For 13 crystals that contain silicon we calculated the density and mean nearest-neighbour distance with PBE in CP2K, and the table collects the results. Keep in mind that the mean atomic mass comes from the formula, not from the calculations.

| crystal | density (g/cm³) | mean nearest-neighbour distance (Å) | mean atomic mass (u) |
|---|---|---|---|
| Ni2Pt2Si3Ge (Pm) | 9.7 | 2.3740 | 83.05 |
| TiTaW2Si4 (Pmm2) | 9.7 | 2.5755 | 88.60 |
| TiPtRuSi2 (I-4m2) | 8.6 | 2.4623 | 80.04 |
| TaMoSi3Ge (Amm2) | 8.2 | 2.6716 | 72.30 |
| RuMoSi (half-Heusler) | 7.6 | 2.5185 | 75.03 |
| Cd7Si (P4/mmm) | 7.6 | 3.1329 | 101.87 |
| ZrHfSiGeSe8 (I-4) | 6.0 | 2.4920 | 83.52 |
| SiGe3Sn4 (Cm) | 5.0 | 2.6004 | 90.10 |
| SiGe2 (fluorite) | 4.8 | 2.6975 | 57.78 |
| NaGaSi2O6 (C2/c) | 3.7 | 1.7402 | 24.49 |
| ZrSiPbO6 (P2) | 3.6 | 1.7920 | 46.94 |
| Si3CO8 (C2) | 2.6 | 1.5323 | 18.69 |
| ZrSi3O8 (Fmm2) | 2.0 | 1.6498 | 25.29 |

TiTaW2Si4 and SiGe3Sn4 have nearly the same mean atomic mass, 88.60 u and 90.10 u, but their density differs clearly: 9.7 g/cm³ against 5.0 g/cm³. If you sort by mean atomic mass, the density tends to climb along with it. It is a tendency, not a strict rule. One pair that breaks the pattern is Cd7Si and Ni2Pt2Si3Ge. The mean atomic mass of Cd7Si is 101.87 u and that of Ni2Pt2Si3Ge is 83.05 u, yet the density of Cd7Si, 7.6 g/cm³, is lower than the 9.7 g/cm³ of Ni2Pt2Si3Ge. Compare the volumes per atom: 22.383 Å³ for Cd7Si and 14.267 Å³ for Ni2Pt2Si3Ge. The extra room in Cd7Si more than makes up for its heavier atoms, and because density is mean atomic mass over volume per atom, that explains why Cd7Si is less dense. Group the crystals into those that contain oxygen, 4 of them, and the others. The mean density is 3.0 g/cm³ for the first group and 7.5 g/cm³ for the second.